For 12 films with (111) faces, the table lists work function and density of states near the Fermi level as calculated at the PBEsol level in VASP 6.6.1. I took the structures from an earlier relaxation at the PBE level.

| crystal | crystal structure | film | work function (eV) | DOS within 0.2 eV of the Fermi level (states/eV per atom) |
|---|---|---|---|---|
| Sr2CoH6(111) | Fm-3m | 17.2 Å | 1.23 | 0.2 |
| NbZn3(111) | Cu3Au type | 6.8 Å | 4.18 | 1.0 |
| CoSi2(111) | fluorite | 9.3 Å | 5.23 | 0.7 |
| Fe(111) | bcc | 4.1 Å | 3.95 | 1.0 |
| NbIr3(111) | – | 9 Å, Ir at the surface | 5.32 | 0.8 |
| Ag(111) | fcc | 4.8 Å | 4.68 | 0.3 |
| Co2CuSi3(111) | – | 12 Å, Cu at the surface | 4.54 | 0.5 |
| Ta(111) | – | 10 Å, Ta at the surface | 3.91 | 1.2 |
| TiCo2Si3(111) | – | 12 Å, Ti at the surface | 3.02 | 0.8 |
| Nb2Rh3Ir3(111) | – | 9 Å, Rh at the surface | 5.01 | 0.9 |
| Ag3Au(111) | – | 7 Å, Ag at the surface | 4.82 | 0.5 |
| Pt(111) | fcc | 11.5 Å | 5.83 | 2.1 |

Sorting by work function does not bring the density of states near the Fermi level into any clear order. Of all entries, Pt(111) shows the largest work function (5.83 eV) and Sr2CoH6(111) the smallest (1.23 eV). The 4 crystals that contain cobalt have a mean work function of 3.50 eV, against 4.71 eV for the others.